Crystals of space group Cmmm that contain nickel compared by transverse speed of sound and mean nearest-neighbour distance

This table contains calculated values of transverse speed of sound and mean nearest-neighbour distance for 11 crystals of space group Cmmm that contain nickel. All calculations were done in UPET using PET-OMat-S.

| crystal | transverse speed of sound (km/s) | mean nearest-neighbour distance (Å) |
|---|---|---|
| Cr5Ni | 3.307 | 2.4389 |
| CrNi5 | 3.321 | 2.4599 |
| Mn3Co2NiGe6 | 3.328 | 2.4607 |
| MnFe2Ni9 | 3.291 | 2.4857 |
| GdCo2Ni3 | 2.620 | 2.4882 |
| NiCu9Pt2 | 2.219 | 2.5503 |
| Fe2NiW2 | 2.513 | 2.5625 |
| AlIn3Ni2 | 2.144 | 2.5663 |
| In3Ni2Cu | 2.225 | 2.6405 |
| In3Ni2Ag | 2.061 | 2.6852 |
| In3Ni2Au | 1.947 | 2.6867 |

With 3.328 km/s, Mn3Co2NiGe6 has the highest transverse speed of sound in the table, while In3Ni2Au has the lowest, 1.947 km/s. Crystals with a larger mean nearest-neighbour distance mostly have a lower transverse speed of sound. One exception is Mn3Co2NiGe6. Its mean nearest-neighbour distance is larger than that of Cr5Ni (2.4607 Å against 2.4389 Å), but its transverse speed of sound, 3.328 km/s, is higher than that of Cr5Ni, 3.307 km/s. MnFe2Ni9 and GdCo2Ni3 differ little in mean nearest-neighbour distance (2.4857 Å against 2.4882 Å) but clearly in transverse speed of sound (3.291 km/s against 2.620 km/s). Of the crystals in the table, 4 contain indium. Their mean transverse speed of sound is 2.094 km/s, while that of the others is 2.943 km/s. The transverse speed of sound decreases steadily along In3Ni2Cu 2.225 km/s, In3Ni2Ag 2.061 km/s, In3Ni2Au 1.947 km/s, in which a single element is replaced by the heavier members of its group.